# A table of density of states near the Fermi level and mean nearest-neighbour distance for crystals of space group Fm-3m

Using PBEsol in VASP, we obtained the density of states near the Fermi level and mean nearest-neighbour distance of 9 crystals of space group Fm-3m. The table shows them.

<table>
<tr><th>crystal</th><th>DOS within 0.2 eV of the Fermi level (states/eV per atom)</th><th>mean nearest-neighbour distance (Å)</th></tr>
<tr><td>Rb2SbBr6</td><td>0.32</td><td>2.92</td></tr>
<tr><td>BaSrMo2O6</td><td>0.35</td><td>2.16</td></tr>
<tr><td>Rh7W</td><td>0.91</td><td>2.69</td></tr>
<tr><td>InBiH6</td><td>0.11</td><td>1.95</td></tr>
<tr><td>Ba2PdWO6</td><td>0.31</td><td>2.14</td></tr>
<tr><td>AlBiH6</td><td>0.10</td><td>1.80</td></tr>
<tr><td>GaBiH6</td><td>0.11</td><td>1.78</td></tr>
<tr><td>K2TaBr6</td><td>0.87</td><td>2.79</td></tr>
<tr><td>Au3Si</td><td>0.18</td><td>2.79</td></tr>
</table>

Rh7W has the highest density of states near the Fermi level, 0.91 states/eV per atom. AlBiH6 has the lowest density of states near the Fermi level, 0.10 states/eV per atom. Density of states near the Fermi level and mean nearest-neighbour distance mostly rise together. A higher density of states near the Fermi level usually comes with a larger mean nearest-neighbour distance. An exception is Rh7W. Its density of states near the Fermi level of 0.91 states/eV per atom is higher than the 0.32 states/eV per atom of Rb2SbBr6. Its mean nearest-neighbour distance of 2.69 Å is smaller than the 2.92 Å of Rb2SbBr6. The mean density of states near the Fermi level is 0.11 states/eV per atom among the 3 crystals that contain bismuth and 0.49 states/eV per atom among the remaining ones.